### Point defects in crystals that contain aluminium compared by gap between filled and empty levels and maximum atomic spin moment

Calculations with HSE06 in VASP 6.6.1 supplied the gap between filled and empty levels and maximum atomic spin moment for the 11 point defects in crystals that contain aluminium listed here. The atomic positions and cell shapes come from a prior relaxation at the PBE level.

```
crystal,crystal structure,defect,gap between filled and empty levels (eV),max. spin moment of an atom (μB)
Al2Ga4P3N3,P3m1,"P-on-Ga antisite (site 2 of 4), cell of 36 atoms",0.134,0.001
Al3Sb2As,Imm2,"Sb vacancy, −1% biaxial strain in the (001) plane, cell of 29 atoms",0.275,0.063
Al5GaAs6,Cm,"Si-doped, cell of 36 atoms",0.000,0.080
AlGa4As5,Cm,"As vacancy (site 3 of 5), cell of 29 atoms",0.020,0.163
VAlO4,P6_3mc,"Pb-doped, cell of 36 atoms",1.260,0.232
AlGaCu2O4,P-3m1,"Hg-doped, cell of 32 atoms",0.595,0.258
Al2TeSe,–,"Bi-doped, sheet, cell of 48 atoms",0.906,0.277
Al5As4P,R3m,"As interstitial, cell of 31 atoms",0.734,0.301
AlBN2,–,"C-doped, sheet, cell of 32 atoms",2.600,0.339
CsAlBr4,Pnma,"Br interstitial, cell of 25 atoms",1.886,0.495
Al2O3,R-3,"Ce-doped, cell of 40 atoms",3.195,0.974
```

- Of all the entries, Ce-doped Al2O3 shows the largest maximum atomic spin moment and the P-on-Ga antisite in Al2Ga4P3N3 the smallest: 0.974 μB against 0.001 μB.
- Crystals with a larger gap between filled and empty levels tend, on the whole, to have a larger maximum atomic spin moment as well.
- The trend fails for the P-on-Ga antisite in Al2Ga4P3N3 against Si-doped Al5GaAs6: the P-on-Ga antisite in Al2Ga4P3N3 leads in gap between filled and empty levels (0.134 eV against 0.000 eV), but its maximum atomic spin moment is smaller (0.001 μB against 0.080 μB).
- A mean maximum atomic spin moment of 0.488 μB is found for the 3 entries that contain oxygen, compared with 0.215 μB for the rest.